**Computed mean nearest-neighbour distance, density and formation energy of crystals of space group Cm**

This table holds calculated mean nearest-neighbour distance, density and formation energy for 16 crystals of space group Cm. The calculations used PBE+D3(BJ) and were run in VASP 6.6.1. The mean atomic mass column is derived from the formulas, not from the calculations.

```
crystal,mean nearest-neighbour distance (Å),mean atomic mass (u),density (g/cm³),formation energy (eV/atom)
W2MoS6,2.4026,72.89,7.0,-0.9684
ReMoS4,2.3860,68.40,6.7,-0.7055
Ta4Se7S,2.5593,109.05,8.5,-0.8470
TaMoSe2S2,2.4641,83.16,7.3,-0.9120
Cd3HgBr3Cl5,2.6973,79.57,4.9,-1.0083
Sb4Te4SeS,2.8992,110.85,6.3,-0.1666
Al3In3Se4S2,2.4922,67.12,4.4,-0.6018
NbWSeS3,2.4365,75.32,6.8,-0.9706
Ta2PdSe3S3,2.4463,89.05,7.4,-0.8127
ZrHf2TeSeS4,2.5825,87.00,6.1,-1.4706
HfTaPtSe6,2.5496,114.26,8.5,-0.7529
Mo3TeSe4S,2.5037,84.82,7.0,-0.6510
Pt3TeSe5,2.5439,123.08,10.0,-0.3746
TiWSeS3,2.4218,67.81,6.2,-0.9694
Sn2Te3Se,2.9066,116.53,6.7,-0.1853
NbCrS4,2.3353,45.52,4.5,-0.9557
```

Crystals with a higher mean atomic mass mostly have a larger mean nearest-neighbour distance as well. Ta2PdSe3S3 does not follow this: its mean atomic mass is higher than that of Cd3HgBr3Cl5 (89.05 u against 79.57 u), yet its mean nearest-neighbour distance is smaller (2.4463 Å against 2.6973 Å). W2MoS6 and Al3In3Se4S2 likewise do not follow the tendency. With 72.89 u against 67.12 u, W2MoS6 has the higher mean atomic mass, while its mean nearest-neighbour distance, 2.4026 Å, is smaller than the 2.4922 Å of Al3In3Se4S2. In this set, Sn2Te3Se has the largest mean nearest-neighbour distance and NbCrS4 the smallest mean nearest-neighbour distance, with values of 2.9066 Å and 2.3353 Å.

These results say nothing about whether every crystal here can be made. Some are known only from calculations.